The table lists the shear modulus, elastic constant C33 and lattice parameter a of 7 crystals of space group P6_3/m, calculated with r2SCAN in the unnamed code.

```
crystal,shear modulus (GPa),C33 (GPa),a (Å)
Si3N4,131.4,570.4,7.6056
Ge3N4,88.0,436.1,8.0435
Sn3N4,38.4,274.4,8.8474
Nb3S4,54.6,195.0,9.6625
Nb3Se4,46.1,170.0,10.1310
Sr3GaN3,41.2,133.0,7.5700
Nb3Te4,38.3,130.7,10.8053
```

- At the top of the elastic constant C33 scale stands Si3N4 with 570.4 GPa, at the bottom Nb3Te4 with 130.7 GPa.
- Ordered by elastic constant C33, the crystals fall roughly into the same order of shear modulus.
- Sn3N4 is an exception: its elastic constant C33 is higher than that of Nb3Se4 (274.4 GPa against 170.0 GPa), yet its shear modulus is lower (38.4 GPa against 46.1 GPa).